Table of minimum direct gap and mean nearest-neighbour distance for sheets that contain sulfur

The table below lists the minimum direct gap and mean nearest-neighbour distance of 6 sheets that contain sulfur. All values were calculated with PBE in Quantum ESPRESSO.

| crystal | minimum direct gap (eV) | mean nearest-neighbour distance (Å) |
|---|---|---|
| BeSiCS | 1.767 | 1.900 |
| NbReS4 | 1.535 | 2.410 |
| HfSn2S6 | 1.499 | 2.578 |
| Pb2SeS | 1.438 | 2.760 |
| VReS4 | 1.328 | 2.355 |
| BiSbTe2S | 0.964 | 2.952 |

Of the crystals in the table, BiSbTe2S has the largest mean nearest-neighbour distance, at 2.952 Å, and BeSiCS has the smallest, at 1.900 Å. Across most of the table, the crystals with a larger minimum direct gap are the ones with a smaller mean nearest-neighbour distance. One exception is HfSn2S6 compared with VReS4: its minimum direct gap is larger, 1.499 eV against 1.328 eV, but its mean nearest-neighbour distance of 2.578 Å is larger than the 2.355 Å of VReS4.